In the table that follows, 9 point defects in crystals that contain titanium are listed together with their density of states near the Fermi level, maximum shift of a host atom and outward shift of the neighbours, as calculated with r2SCAN in VASP.

| crystal | crystal structure | defect | DOS within 0.4 eV of the Fermi level (states/eV per atom) | max. shift of a host atom (Å) | mean outward shift of neighbours (Å) |
|---|---|---|---|---|---|
| Ti3Ir | Pm-3n | Ti vacancy, cell of 31 atoms | 1.2 | 0.4 | −0.026 |
| TiCo2 | cubic Laves | Co-on-Ti antisite, cell of 24 atoms | 1.1 | 0.2 | −0.045 |
| Ti5V3Si8 | Cmmm | Si vacancy (next to 4 Si, 6 Ti and 2 V), cell of 31 atoms | 0.7 | 0.1 | −0.013 |
| Ti2N | P4_2/mnm | Ti vacancy, cell of 23 atoms | 0.6 | 0.1 | 0.028 |
| TiRuO4 | P-42_1m | O vacancy (next to 1 Ru and 2 Ti), cell of 23 atoms | 0.4 | 0.4 | 0.243 |
| HfTiCN | R3m | N-on-C antisite, cell of 28 atoms | 0.3 | 0.0 | 0.017 |
| TiTaSi4 | F222 | Ti-on-Ta antisite, cell of 36 atoms | 0.3 | 0.0 | −0.024 |
| Ti2TaNbAl12 | Pmmm | Ta-on-Ti antisite, cell of 32 atoms | 0.3 | 0.0 | 0.008 |
| TiNbC2 | R-3m | Nb vacancy, cell of 27 atoms | 0.2 | 0.1 | 0.069 |

As a rule, though not without exceptions, the crystals with the larger maximum shifts of a host atom are also those with the higher densities of states near the Fermi level. An exception is provided by the O vacancy in TiRuO4 and the Si vacancy in Ti5V3Si8. The maximum shift of a host atom is larger for the O vacancy in TiRuO4, at 0.4 Å compared with 0.1 Å, yet the density of states near the Fermi level of the O vacancy in TiRuO4 is lower, at 0.4 states/eV per atom compared with 0.7 states/eV per atom. Among the crystals listed, the Ti vacancy in Ti3Ir has the highest density of states near the Fermi level, at 1.2 states/eV per atom, whereas the lowest density of states near the Fermi level, 0.2 states/eV per atom, belongs to the Nb vacancy in TiNbC2.